Films with (110) faces: density of states near the Fermi level and work function

For this table I ran GPAW with LDA on 14 films with (110) faces and took their density of states near the Fermi level and work function from the output. The structures themselves come from an earlier relaxation with PBEsol.

| crystal | crystal structure | film | DOS within 0.2 eV of the Fermi level (states/eV per atom) | work function (eV) |
|---|---|---|---|---|
| GaPt(110) | – | 10 Å, Ga at the surface | 0.369 | 5.0 |
| Li2TlCd(110) | F-43m | 4.8 Å | 0.375 | 3.8 |
| AlPt2Si(110) | – | 9 Å, Si at the surface | 0.410 | 5.2 |
| NaBi(110) | – | 14 Å, Na at the surface | 0.453 | 3.3 |
| YCdPt(110) | I4mm | 12.9 Å | 0.488 | 4.1 |
| YAl(110) | CsCl type | 12.6 Å | 0.531 | 3.7 |
| HfTiSi4(110) | F222 | 8.4 Å | 0.612 | 4.3 |
| WMoN(110) | I4_1md | 7.5 Å | 0.623 | 4.6 |
| Ca2MgHg(110) | – | 10 Å, Mg at the surface | 0.812 | 3.4 |
| YCu(110) | CsCl type | 7.3 Å | 0.871 | 3.5 |
| Co(110) | fcc | 6.1 Å | 1.218 | 4.0 |
| Ta(110) | bcc | 9.3 Å | 1.278 | 5.0 |
| Al2CoRu(110) | P4/mmm | 4.1 Å | 1.479 | 5.0 |
| Rh(110) | fcc | 8.0 Å | 1.611 | 4.9 |

The work function ranges from 3.3 eV for NaBi(110) up to 5.2 eV for AlPt2Si(110). Work function and density of states near the Fermi level don't seem to be connected here in any obvious way. I averaged the work function separately: 3.8 eV for the 3 crystals that contain yttrium, and 4.4 eV for the rest.